Computed bulk modulus and volume per atom for crystals that contain fluorine

This table covers 8 crystals that contain fluorine. It shows the bulk modulus and volume per atom of each. The values were computed with rev-vdW-DF2, using CP2K.

| crystal | bulk modulus (GPa) | volume per atom (Å³) |
|---|---|---|
| CsRbNaScF6 (P4/nmm) | 39.6 | 16.896 |
| LiIn2CuF8 (C2/m) | 50.1 | 13.435 |
| RbF (rock salt) | 28.5 | 22.764 |
| Na4HF3 (Pm-3m) | 39.2 | 12.650 |
| Na2HF (P4/mmm) | 35.6 | 12.864 |
| CsF (rock salt) | 24.6 | 27.633 |
| NaF (rock salt) | 42.3 | 12.544 |
| KF (rock salt) | 33.0 | 19.049 |

Crystals with a larger volume per atom mostly have a lower bulk modulus. This is a tendency, not a strict rule. CsRbNaScF6 and Na2HF go against this tendency. CsRbNaScF6 has the larger volume per atom, 16.896 Å³ against 12.864 Å³. Yet its bulk modulus is higher, 39.6 GPa against 35.6 GPa. Another exception follows from LiIn2CuF8 and Na4HF3. For LiIn2CuF8, the volume per atom is 13.435 Å³. For Na4HF3, it is 12.650 Å³. So LiIn2CuF8 has the larger volume per atom. The bulk modulus of LiIn2CuF8, however, is higher: 50.1 GPa against 39.2 GPa. In the series NaF 12.544 Å³, KF 19.049 Å³, RbF 22.764 Å³, CsF 27.633 Å³, one element moves down its group. The volume per atom increases every time. Of all crystals here, CsF has the largest volume per atom. Its value is 27.633 Å³. The smallest volume per atom is that of NaF, at 12.544 Å³.